The table below lists the effective hole mass, mean nearest-neighbour distance and effective electron mass of 10 sheets that contain selenium, as calculated with PBE+D3(BJ) in VASP.

| crystal | form | hole mass (mₑ) | mean nearest-neighbour distance (Å) | electron mass (mₑ) |
|---|---|---|---|---|
| W4Se7S | single layer | 0.448 | 2.4940 | 0.59 |
| Bi2Sb4Te6Se3 | single layer | 0.468 | 2.9859 | 0.10 |
| Bi2Te2Se | 2 layers | 0.256 | 3.0217 | 0.08 |
| Hf2SnSe3S3 | single layer | 0.233 | 2.5906 | 0.36 |
| As2Se3 | 3 layers | 0.363 | 2.6567 | 0.61 |
| InBiTe2Se | single layer | 0.245 | 2.9587 | 0.26 |
| InSbTe2Se | 2 layers | 0.288 | 2.9168 | 0.29 |
| Bi3SbTe5Se | single layer | 0.437 | 3.0046 | 0.10 |
| ScSbTeSe2 | single layer | 0.212 | 2.8046 | 0.12 |
| SnSe2 | single layer | 0.375 | 2.7281 | 0.33 |

A larger mean nearest-neighbour distance tends to go with a smaller effective electron mass in this table. This does not hold for As2Se3 and W4Se7S. The mean nearest-neighbour distance of As2Se3 is larger (2.6567 Å against 2.4940 Å), but its effective electron mass is larger (0.61 mₑ against 0.59 mₑ). The largest mean nearest-neighbour distance in the table is found for Bi2Te2Se (3.0217 Å), the smallest for W4Se7S (2.4940 Å).